Mean nearest-neighbour distance, elastic constant C12, shear modulus and Debye temperature of crystals of three elements

The table below lists the mean nearest-neighbour distance, elastic constant C12, shear modulus and Debye temperature of 19 crystals of three elements, all calculated with PET-MAD-S 1.6 in UPET.

```json
[
  {"crystal": "InAuSb2", "structure": "P3m1", "mean nearest-neighbour distance (Å)": 2.707, "C12 (GPa)": 44, "shear modulus (GPa)": 6.7, "elastic Debye temperature (K)": 102.7},
  {"crystal": "K4PCl", "structure": "P-6m2", "mean nearest-neighbour distance (Å)": 3.186, "C12 (GPa)": 26, "shear modulus (GPa)": 6.9, "elastic Debye temperature (K)": 197.7},
  {"crystal": "Rb2ClF", "structure": "P4/mmm", "mean nearest-neighbour distance (Å)": 3.123, "C12 (GPa)": 19, "shear modulus (GPa)": 12.3, "elastic Debye temperature (K)": 211.6},
  {"crystal": "AgAuSn", "structure": "R3m", "mean nearest-neighbour distance (Å)": 2.850, "C12 (GPa)": 60, "shear modulus (GPa)": 15.4, "elastic Debye temperature (K)": 143.0},
  {"crystal": "SrAl2Ga2", "structure": "P-3m1", "mean nearest-neighbour distance (Å)": 2.710, "C12 (GPa)": 31, "shear modulus (GPa)": 18.9, "elastic Debye temperature (K)": 254.8},
  {"crystal": "In4Sb3As", "structure": "P-43m", "mean nearest-neighbour distance (Å)": 2.736, "C12 (GPa)": 37, "shear modulus (GPa)": 20.5, "elastic Debye temperature (K)": 197.6},
  {"crystal": "ZnPbSe2", "structure": "R-3m", "mean nearest-neighbour distance (Å)": 2.795, "C12 (GPa)": 54, "shear modulus (GPa)": 20.9, "elastic Debye temperature (K)": 194.3},
  {"crystal": "In2SbAs", "structure": "R3m", "mean nearest-neighbour distance (Å)": 2.690, "C12 (GPa)": 33, "shear modulus (GPa)": 21.4, "elastic Debye temperature (K)": 206.0},
  {"crystal": "Li2AlPd", "structure": "F-43m", "mean nearest-neighbour distance (Å)": 2.634, "C12 (GPa)": 57, "shear modulus (GPa)": 28.6, "elastic Debye temperature (K)": 354.0},
  {"crystal": "Al4Bi3As", "structure": "P-4m2", "mean nearest-neighbour distance (Å)": 2.665, "C12 (GPa)": 19, "shear modulus (GPa)": 29.3, "elastic Debye temperature (K)": 243.0},
  {"crystal": "SrCdSi", "structure": "P-6m2", "mean nearest-neighbour distance (Å)": 2.882, "C12 (GPa)": 34, "shear modulus (GPa)": 31.1, "elastic Debye temperature (K)": 282.8},
  {"crystal": "LiNbP2", "structure": "R-3m", "mean nearest-neighbour distance (Å)": 2.560, "C12 (GPa)": 20, "shear modulus (GPa)": 33.1, "elastic Debye temperature (K)": 373.9},
  {"crystal": "MgPbS2", "structure": "P4/mmm", "mean nearest-neighbour distance (Å)": 2.839, "C12 (GPa)": 58, "shear modulus (GPa)": 34.1, "elastic Debye temperature (K)": 294.5},
  {"crystal": "Be2PbP2", "structure": "P-3m1", "mean nearest-neighbour distance (Å)": 2.387, "C12 (GPa)": 37, "shear modulus (GPa)": 38.2, "elastic Debye temperature (K)": 336.6},
  {"crystal": "La3TlC", "structure": "Pm-3m", "mean nearest-neighbour distance (Å)": 2.818, "C12 (GPa)": 31, "shear modulus (GPa)": 41.8, "elastic Debye temperature (K)": 256.5},
  {"crystal": "In2CdO4", "structure": "spinel", "mean nearest-neighbour distance (Å)": 2.187, "C12 (GPa)": 127, "shear modulus (GPa)": 43.4, "elastic Debye temperature (K)": 349.1},
  {"crystal": "ScAuSn", "structure": "half-Heusler", "mean nearest-neighbour distance (Å)": 2.798, "C12 (GPa)": 73, "shear modulus (GPa)": 43.9, "elastic Debye temperature (K)": 261.9},
  {"crystal": "TiWGe2", "structure": "P4mm", "mean nearest-neighbour distance (Å)": 2.665, "C12 (GPa)": 82, "shear modulus (GPa)": 88.8, "elastic Debye temperature (K)": 393.3},
  {"crystal": "HfTaAl4", "structure": "F-43m", "mean nearest-neighbour distance (Å)": 2.723, "C12 (GPa)": 62, "shear modulus (GPa)": 107.7, "elastic Debye temperature (K)": 476.1}
]
```

If we order the crystals by Debye temperature, the shear modulus mostly increases along the list, so a higher Debye temperature tends to come with a higher shear modulus. A case that runs against it is Li2AlPd, whose Debye temperature of 354.0 K exceeds the 256.5 K of La3TlC, while its shear modulus of 28.6 GPa is lower than the value for La3TlC, 41.8 GPa. Likewise, LiNbP2 has a higher Debye temperature than ScAuSn (373.9 K versus 261.9 K), but its shear modulus is lower, with 33.1 GPa for LiNbP2 compared with 43.9 GPa for ScAuSn.